# Sheets that contain tellurium: band gap, layer spacing, interlayer binding energy and mean nearest-neighbour distance

For 6 sheets that contain tellurium, the table gives the band gap, layer spacing, interlayer binding energy and mean nearest-neighbour distance as calculated with rVV10 in the unnamed plane-wave code.

```
crystal,form,band gap (eV),layer spacing (Å),binding energy of the two layers (J/m²),mean nearest-neighbour distance (Å)
BiSbTeSe2,"parallel, Se over Bi",0.6,10.17,0.353,2.956
GeBi2Te3Se,"turned 180°, Se over Bi",0.0,14.21,0.398,3.018
SnBiSbTe4,"parallel, Te over a deeper Te",0.4,14.11,0.420,3.137
As2Te2S,"parallel, Te over Te",0.7,10.41,0.295,2.815
GePbTeSe2,"turned 180°, Se over Se",0.0,9.61,0.601,2.789
WTeSe,"parallel, Se over a hollow",0.7,6.90,0.431,2.646
```

A larger layer spacing mostly goes with a larger mean nearest-neighbour distance in this table. GeBi2Te3Se goes against this tendency. Its layer spacing is larger than that of SnBiSbTe4 (14.21 Å against 14.11 Å), yet its mean nearest-neighbour distance, 3.018 Å, is smaller than the 3.137 Å of SnBiSbTe4. At the top of the range of layer spacing is GeBi2Te3Se with 14.21 Å. At the bottom is WTeSe with 6.90 Å.